For 13 point defects in crystals that contain germanium I calculated the distance to the site's neighbours and substitution energy with PBEsol, running the calculations in VASP. The results are in the table that follows.

| crystal | crystal structure | defect | mean distance to neighbours (Å) | substitution energy (eV) |
|---|---|---|---|---|
| Ge5SnN8 | R-3m | O-doped, cell of 28 atoms | 2.12 | −1.463 |
| Mg8SiGe3 | Pm-3m | P-doped, cell of 24 atoms | 2.77 | −0.446 |
| PtGe2 | Pnnm | As-doped, cell of 24 atoms | 2.52 | −0.077 |
| Si5GeSn2 | Cmm2 | Ga-doped, cell of 32 atoms | 2.50 | 0.042 |
| Si7Ge | R3 | As-doped, −1.5% biaxial strain in the (0001) plane, cell of 32 atoms | 2.43 | 0.160 |
| SiGe3 | P6_3mc | P-doped, cell of 32 atoms | 2.41 | 0.361 |
| Si3Ge | R3 | As-doped, cell of 24 atoms | 2.45 | 0.470 |
| Ni4Pd3SiGe4 | I4mm | Zn-doped, cell of 24 atoms | 2.61 | 0.794 |
| CoGe | P2_13 | Sn-doped, cell of 32 atoms | 2.70 | 0.895 |
| ZrPtGe | half-Heusler | Ta-doped, cell of 24 atoms | 2.57 | 2.321 |
| La3CuGeSe7 | P6_3 | Sb-doped, cell of 24 atoms | 2.50 | 2.526 |
| GeO2 | P4_2/mnm | In-doped, cell of 24 atoms | 2.08 | 2.923 |
| Zr3SiGe2N8 | Imm2 | Bi-doped, cell of 28 atoms | 2.34 | 6.758 |

The substitution energy ranges from −1.463 eV for O-doped Ge5SnN8 to 6.758 eV for Bi-doped Zr3SiGe2N8. There is no clear tendency linking the substitution energies and the distances to the site's neighbours of these crystals. For these neutral defects, the energies refer to atoms exchanged with the pure elements.